The elastic constant C12 and lattice parameter a of 14 crystals with the half-Heusler structure were calculated with PET-OMat-S, using UPET 0.3.1, and are collected in the table. The mean atomic mass needs no calculation beyond the formula itself.

```
crystal	mean atomic mass (u)	C12 (GPa)	a (Å)
LaPtBi	181.0	48.58	6.97
InAuBi	173.6	61.72	6.90
YPdBi	134.8	50.30	6.73
HfPtSi	133.9	136.23	6.09
ScPtSb	120.6	81.37	6.39
HfPdGe	119.2	104.86	6.14
PtMoSi	106.4	179.45	5.93
NiCuPt	105.8	145.43	5.62
LiCuBi	93.2	44.32	6.36
PdMoSi	76.8	148.71	5.91
VCoSn	76.2	86.49	5.80
MgCuSn	68.9	49.82	6.23
AlInSi	56.6	47.16	6.49
LiMgCd	47.9	21.98	6.52
```

Crystals with a larger lattice parameter a mostly have a lower elastic constant C12. The tendency does not hold for InAuBi and LiCuBi. Although InAuBi has the larger lattice parameter a of the two (6.90 Å, 6.36 Å), its elastic constant C12 of 61.72 GPa is higher than the 44.32 GPa of LiCuBi.

Of all the entries, PtMoSi has the highest elastic constant C12, at 179.45 GPa. The lowest is that of LiMgCd, at 21.98 GPa. For the 4 crystals that contain silicon, the mean elastic constant C12 is 127.89 GPa. The remaining crystals give 69.49 GPa.